Point defects in crystals that contain vanadium, calculated maximum atomic spin moment and density of states near the Fermi level

Given below: maximum atomic spin moment and density of states near the Fermi level of 9 point defects in crystals that contain vanadium. All values were calculated with PBE+D3(BJ), using GPAW 26.7.0.

```json
[
  {"crystal": "VSe2", "crystal structure": "CdI2 type", "defect": "Cu interstitial, cell of 25 atoms", "max. spin moment of an atom (μB)": 0.501, "DOS within 0.4 eV of the Fermi level (states/eV per atom)": 0.6},
  {"crystal": "VWSe2S2", "crystal structure": "P-6m2", "defect": "P-doped, cell of 24 atoms", "max. spin moment of an atom (μB)": 0.528, "DOS within 0.4 eV of the Fermi level (states/eV per atom)": 0.4},
  {"crystal": "VMo3Te2S6", "crystal structure": "P3m1", "defect": "Br-doped, cell of 36 atoms", "max. spin moment of an atom (μB)": 0.617, "DOS within 0.4 eV of the Fermi level (states/eV per atom)": 0.4},
  {"crystal": "VW2MoS8", "crystal structure": "P3m1", "defect": "12.5% Sb", "max. spin moment of an atom (μB)": 0.691, "DOS within 0.4 eV of the Fermi level (states/eV per atom)": 0.3},
  {"crystal": "V2SeS3", "crystal structure": "P3m1", "defect": "Br-doped, cell of 24 atoms", "max. spin moment of an atom (μB)": 0.764, "DOS within 0.4 eV of the Fermi level (states/eV per atom)": 0.5},
  {"crystal": "V2TeS3", "crystal structure": "P3m1", "defect": "S-on-Te antisite, cell of 24 atoms", "max. spin moment of an atom (μB)": 0.798, "DOS within 0.4 eV of the Fermi level (states/eV per atom)": 0.6},
  {"crystal": "V2Te3Se", "crystal structure": "P3m1", "defect": "Se-on-Te antisite (site 2 of 3), cell of 24 atoms", "max. spin moment of an atom (μB)": 0.820, "DOS within 0.4 eV of the Fermi level (states/eV per atom)": 0.6},
  {"crystal": "TiVSe2S2", "crystal structure": "P3m1", "defect": "25% Cl", "max. spin moment of an atom (μB)": 0.827, "DOS within 0.4 eV of the Fermi level (states/eV per atom)": 0.4},
  {"crystal": "VBiP2Br2", "crystal structure": "Pm", "defect": "Br vacancy (2-fold site), cell of 23 atoms", "max. spin moment of an atom (μB)": 0.966, "DOS within 0.4 eV of the Fermi level (states/eV per atom)": 0.4}
]
```

Density of states near the Fermi level and maximum atomic spin moment appear unrelated in these data. The Br vacancy in VBiP2Br2 has the largest maximum atomic spin moment in the table, 0.966 μB, and the Cu interstitial in VSe2 the smallest, 0.501 μB.